# Computed mean nearest-neighbour distance and density for a set of crystals with the spinel structure that contain tellurium

This table gives mean nearest-neighbour distance and density for 10 crystals with the spinel structure that contain tellurium. The values are not measured. They were calculated with PBEsol, using VASP.

\begin{tabular}{lrr}
\hline
crystal & mean nearest-neighbour distance (Å) & density (g/cm³) \\
\hline
LiTi2Te4 & 2.638 & 5.53 \\
Cr2CdTe4 & 2.722 & 6.37 \\
Cr2AgTe4 & 2.683 & 6.69 \\
Mn2AgTe4 & 2.680 & 6.77 \\
AgMo2Te4 & 2.696 & 7.15 \\
Ni2AgTe4 & 2.587 & 7.45 \\
Ni2CuTe4 & 2.532 & 7.52 \\
FeNi2Te4 & 2.432 & 7.87 \\
CuRh2Te4 & 2.573 & 7.95 \\
Co2NiTe4 & 2.448 & 8.04 \\
\hline
\end{tabular}

When the crystals are compared by mean nearest-neighbour distance, those with a larger mean nearest-neighbour distance mostly have a lower density. The tendency does not hold for AgMo2Te4 and LiTi2Te4. For AgMo2Te4, the mean nearest-neighbour distance is 2.696 Å and the density is 7.15 g/cm³. For LiTi2Te4, they are 2.638 Å and 5.53 g/cm³. So AgMo2Te4 has the larger mean nearest-neighbour distance but the higher density. Of all crystals in the table, Cr2CdTe4 has the largest mean nearest-neighbour distance and FeNi2Te4 the smallest.